This table gives the formation energy, density, mean nearest-neighbour distance and band gap of 11 crystals that contain selenium, as obtained from MS2 calculations carried out in GPAW.

```
crystal,structure,formation energy (eV/atom),density (g/cm³),mean nearest-neighbour distance (Å),band gap (eV)
Al4SeCN2,I-42m,-0.7884,3.579,1.9978,0.68
Ga4SeC2S,I-4,-0.0786,5.124,2.1231,1.67
Cd2TeSe,P3m1,-0.4720,5.722,2.6890,0.56
Cd2TeSe,P-4m2,-0.4770,5.727,2.7007,0.80
GeSe,rock salt,-0.1825,5.825,2.7854,0.00
Cd2HgSeS2,P3m1,-0.4837,5.918,2.5714,0.32
HgSe,wurtzite,-0.2034,7.925,2.6671,0.00
PbSe,rock salt,-0.5141,8.283,3.0612,0.31
LaCeTa2SeS,P4mm,-0.6908,8.468,2.7962,0.00
LaCeTa2Se2,P4mm,-0.6107,8.733,2.8464,0.00
HgSe,rock salt,-0.1025,10.058,2.8471,0.00
```

Looking down the table, one sees that the density mostly runs opposite to the band gap: crystals with a larger band gap usually have a lower density. PbSe is an exception to this trend: its band gap is larger than that of GeSe (0.31 eV against 0.00 eV), yet its density is higher (8.283 g/cm³ against 5.825 g/cm³).